### Ionisation energy, minimum direct gap and electron affinity for films with (110) faces that contain phosphorus

Below are 12 films with (110) faces that contain phosphorus with their ionisation energy, minimum direct gap and electron affinity. All values come from HSE06 calculations run in VASP. Before these calculations, all structures had been relaxed with PBEsol.

```
crystal           crystal structure                    film  ionisation energy (eV)  minimum direct gap (eV)  electron affinity (eV)
SrCaPBr(110)                 P4/mmm                   6.1 Å                   3.926                      1.7                     2.2
YInP2(110)                        –   8 Å, Y at the surface                   4.708                      1.3                     3.6
Ti2Rh2AsP(110)                    –   8 Å, P at the surface                   4.170                      0.6                     3.6
InP(110)                          –   8 Å, P at the surface                   5.638                      2.0                     3.7
Ga2SbP(110)                       –  8 Å, Sb at the surface                   4.418                      1.1                     3.7
Ga2AsP(110)                       –  8 Å, As at the surface                   5.419                      2.3                     3.8
GaP(110)                          –   8 Å, P at the surface                   5.810                      2.5                     3.9
Al2AsP(110)                       –   8 Å, P at the surface                   6.015                      2.4                     4.1
Al3Sb2P(110)                      –  13 Å, P at the surface                   5.341                      1.2                     4.1
AlP(110)                zinc blende                   7.7 Å                   6.284                      2.5                     4.2
Be5Sn5Sb6P4(110)                  –  11 Å, P at the surface                   5.080                      0.7                     4.6
BP(110)                 zinc blende                   9.6 Å                   6.054                      2.3                     4.8
```

There is a general tendency for the ionisation energy to be higher in crystals where the minimum direct gap is larger. SrCaPBr(110) and Be5Sn5Sb6P4(110) break the pattern. SrCaPBr(110) has the larger minimum direct gap, 1.7 eV to 0.7 eV, but its ionisation energy is lower, 3.926 eV to 5.080 eV.

GaP(110) and BP(110) form a further exception. GaP(110)'s minimum direct gap is larger, at 2.5 eV against 2.3 eV, and still its ionisation energy is lower: 5.810 eV against 6.054 eV for BP(110). Crystals that contain antimony (3 of them) average 1.0 eV in minimum direct gap, compared with 2.0 eV for the remaining entries.